The density of states near the Fermi level and change in volume per atom of point defects in crystals that contain carbon from calculation

For 11 point defects in crystals that contain carbon, the density of states near the Fermi level and change in volume per atom were computed at the PBEsol level with the unnamed plane-wave code. The values are given in the table.

```
crystal     crystal structure                      defect  DOS within 0.4 eV of the Fermi level (states/eV per atom)  change in volume (%)
Si3C                     Imm2   B-doped, cell of 32 atoms                                                      0.148                  −2.8
Ta5NbC3                    Cm                       10% V                                                      0.353                  −1.6
Si7Ge2SnC6                 Pm                    7.14% Fe                                                      0.168                  −1.1
TiTaCN                    R3m   V-doped, cell of 52 atoms                                                      0.330                  −0.3
Zr2CS                P6_3/mmc  Cl-doped, cell of 32 atoms                                                      0.247                   0.3
ZrHf6C4N3                 R3m                     8.33% B                                                      0.212                   0.5
TaC                 rock salt  Ag-doped, cell of 54 atoms                                                      0.290                   0.5
HfTa2C3                I4/mmm   B-doped, cell of 30 atoms                                                      0.294                   0.6
Si2Ge9C                  P3m1  Sn-doped, cell of 36 atoms                                                      0.127                   1.8
Si6GeC3                    Cm  Ga-doped, cell of 30 atoms                                                      0.158                   6.2
Ti2CN                    Pmmn                      25% Pb                                                      0.398                  32.3
```

Within this set of crystals, the change in volume per atom showed no clear dependence on the density of states near the Fermi level. The density of states near the Fermi level ranged from 0.127 states/eV per atom for Sn-doped Si2Ge9C to 0.398 states/eV per atom for Ti2CN with 25% Pb.